### Computed Young's modulus and elastic constant C12 for a set of crystals of three elements

Calculated values of Young's modulus and elastic constant C12 are reported here for 13 crystals of three elements. They were obtained with UPET 0.3.1 at the PET-MAD-S 1.6 level.

```
crystal      structure  Young's modulus (GPa)  C12 (GPa)
Ge2SnN4            R3m                  321.6        128
W2MoO9           P-3m1                  294.2        106
Ta2W2Mo           I4mm                  204.8        137
TiWC               R3m                  195.3        121
MgSiO3            R-3c                  157.6         93
ScCuSn    half-Heusler                  130.9         53
MgPb2S3          P-3m1                   82.0         40
BaAgAs        P6_3/mmc                   80.8         33
La3AlP           Pm-3m                   66.7          5
AlCuAg2          I-4m2                   63.1        105
SnPb4Se5        I4/mmm                   58.9         51
Ti2AlAg           P3m1                   55.6         88
Rb4ZnP2           R-3m                   17.7         12
```

There is a broad tendency for the Young's modulus to increase with the elastic constant C12: entries with a higher elastic constant C12 mostly show a higher Young's modulus. The trend does not hold for Ti2AlAg and BaAgAs. The elastic constant C12 is higher for Ti2AlAg (88 GPa) than for BaAgAs (33 GPa), but the Young's modulus of Ti2AlAg, 55.6 GPa, is lower than the 80.8 GPa of BaAgAs. Another such case involves AlCuAg2 and ScCuSn. Here AlCuAg2 has the higher elastic constant C12 (105 GPa versus 53 GPa), whereas its Young's modulus (63.1 GPa) is lower than that of ScCuSn (130.9 GPa). W2MoO9 (106 GPa) and AlCuAg2 (105 GPa) differ little in elastic constant C12. Their Young's moduli, 294.2 GPa and 63.1 GPa, are however clearly distinct. Ta2W2Mo shows the highest elastic constant C12 of all entries, 137 GPa. At the other end of the range lies La3AlP, with 5 GPa.